# Calculated mean nearest-neighbour distance, surface energy and work function of films with (11-20) faces

Listed below are 11 films with (11-20) faces, each with its mean nearest-neighbour distance, surface energy and work function as calculated with LDA in the unnamed code.

```
crystal	crystal structure	film	mean nearest-neighbour distance (Å)	surface energy (J/m²)	work function (eV)
TiTa3C3(11-20)	R3m	6.1 Å	2.04	3.9	4.09
NbN(11-20)	WC type	14.6 Å	2.16	3.4	4.32
VMoN2(11-20)	P6_3/mmc	5.6 Å	1.96	3.1	4.26
WMoN2(11-20)	P3m1	4.2 Å	2.05	2.9	4.41
MoN(11-20)	P6_3/mmc	4.2 Å	2.04	2.9	4.34
Fe3CoNiPt(11-20)	P3m1	6.0 Å	2.35	2.6	5.31
CoPt(11-20)	R-3m	5.3 Å	2.44	2.6	5.26
NiCu3(11-20)	R-3m	4.9 Å	2.37	2.4	4.80
Au2PtIr(11-20)	P-6m2	4.1 Å	2.59	2.0	5.38
GaInSbAs(11-20)	R3m	6.4 Å	2.54	0.5	4.96
Al2InBSb4(11-20)	R3m	6.3 Å	2.45	0.4	4.64
```

A larger work function is, for the most part, accompanied by a larger mean nearest-neighbour distance. One exception is Fe3CoNiPt(11-20): its work function is larger than that of Al2InBSb4(11-20) (5.31 eV against 4.64 eV), yet its mean nearest-neighbour distance, 2.35 Å, is smaller than that of Al2InBSb4(11-20), 2.45 Å. At the top of the range in work function stands Au2PtIr(11-20) with 5.38 eV, while TiTa3C3(11-20), with 4.09 eV, sits at the bottom.